# Table of density of states near the Fermi level and work function for films with (001) faces

The table lists the density of states near the Fermi level and work function of 9 films with (001) faces, calculated with LDA in SIESTA. Before these calculations, the structures were relaxed with PBEsol.

| crystal | crystal structure | film | DOS within 0.2 eV of the Fermi level (states/eV per atom) | work function (eV) |
|---|---|---|---|---|
| CuAsS(001) | Pnma | 5.4 Å | 0.3 | 4.775 |
| Co2Ni3(001) | Immm | 12.2 Å | 1.3 | 4.309 |
| Fe2Si(001) | I4/mmm | 4.4 Å | 1.2 | 4.508 |
| NiB(001) | Cmcm | 5.9 Å | 0.3 | 5.291 |
| Sn4S5(001) | I4/m | 5.5 Å | 0.4 | 4.845 |
| Zr2N(001) | rutile | 6.6 Å | 0.9 | 2.716 |
| ScGe(001) | Cmcm | 5.6 Å | 1.1 | 3.566 |
| WMo2(001) | Fmmm | 20.0 Å | 0.7 | 4.506 |
| TiMoSi4(001) | P2/c | 8.9 Å | 0.6 | 4.823 |

There is a general tendency for the work function to decrease as the density of states near the Fermi level increases. Compare Co2Ni3(001) with Zr2N(001): the density of states near the Fermi level is 1.3 states/eV per atom and 0.9 states/eV per atom respectively, so Co2Ni3(001) has the higher density of states near the Fermi level, yet its work function is larger (4.309 eV against 2.716 eV).